Results for crystals of space group I4/mmm: mean nearest-neighbour distance, transverse speed of sound and elastic constant C12

The following table holds mean nearest-neighbour distance, transverse speed of sound and elastic constant C12 of 6 crystals of space group I4/mmm, as computed with r2SCAN in the unnamed plane-wave code.

| crystal | mean nearest-neighbour distance (Å) | transverse speed of sound (km/s) | C12 (GPa) |
|---|---|---|---|
| Cu2PtRh | 2.614 | 2.06 | 181.0 |
| TaW2 | 2.754 | 2.60 | 182.2 |
| Ca2Sb | 3.203 | 2.88 | 16.6 |
| V7Co | 2.531 | 3.02 | 192.5 |
| Ba3Sn2O7 | 2.236 | 3.17 | 68.8 |
| LiNi8 | 2.435 | 3.29 | 63.6 |

The table shows the mean nearest-neighbour distance mostly running against the transverse speed of sound: higher transverse speed of sound, smaller mean nearest-neighbour distance. Compare Ca2Sb with Cu2PtRh: the transverse speed of sound of Ca2Sb is higher (2.88 km/s against 2.06 km/s), and still its mean nearest-neighbour distance is larger, at 3.203 Å against 2.614 Å. The mean nearest-neighbour distance spans from 2.236 Å for Ba3Sn2O7 to 3.203 Å for Ca2Sb.